The following table gives calculated values for the band gap, ionisation energy and electron affinity of 14 films with (10-10) faces. All values come from HSE06@PBE calculations performed in GPAW. All calculations start from geometries that had been relaxed with PBEsol.

\begin{tabular}{lrrrrr}
\hline
crystal & crystal structure & film & band gap (eV) & ionisation energy (eV) & electron affinity (eV) \\
\hline
BaP2C(10-10) & R-3m & 6.0 Å & 0.45 & 3.7 & 3.3 \\
Al3In3SbAs3P2(10-10) & P31m & 6.2 Å & 1.47 & 5.7 & 4.2 \\
AlAs(10-10) & wurtzite & 13.9 Å & 2.15 & 5.7 & 3.6 \\
CdSe(10-10) & wurtzite & 11.2 Å & 1.93 & 6.2 & 4.3 \\
Al5GaN6(10-10) & P31m & 4.7 Å & 3.16 & 6.3 & 3.1 \\
Zn4Se3S(10-10) & – & 14 Å, S at the surface & 2.77 & 6.5 & 3.7 \\
Ga5InN6(10-10) & P31m & 4.9 Å & 2.34 & 6.6 & 4.3 \\
ZnS(10-10) & wurtzite & 16.4 Å & 3.48 & 6.8 & 3.3 \\
LiGaS2(10-10) & P-3m1 & 18.3 Å & 2.24 & 6.9 & 4.6 \\
CsRbCl2(10-10) & P-3m1 & 4.0 Å & 5.69 & 7.0 & 1.3 \\
LiIO3(10-10) & P6\_3 & 9.4 Å & 5.27 & 7.5 & 2.3 \\
K2GeF6(10-10) & P-3m1 & 4.9 Å & 8.06 & 8.9 & 0.9 \\
SrCa2F6(10-10) & P-3m1 & 10.2 Å & 7.83 & 9.0 & 1.2 \\
LiAuF6(10-10) & R-3 & 5.8 Å & 2.88 & 9.8 & 6.9 \\
\hline
\end{tabular}

The band gap ranges from 0.45 eV for BaP2C(10-10) to 8.06 eV for K2GeF6(10-10). As a rule, those crystals whose band gap is larger also have an ionisation energy that is higher. An exception is Al5GaN6(10-10) compared with LiGaS2(10-10). Its band gap is larger: 3.16 eV versus 2.24 eV. Its ionisation energy is lower: 6.3 eV versus 6.9 eV.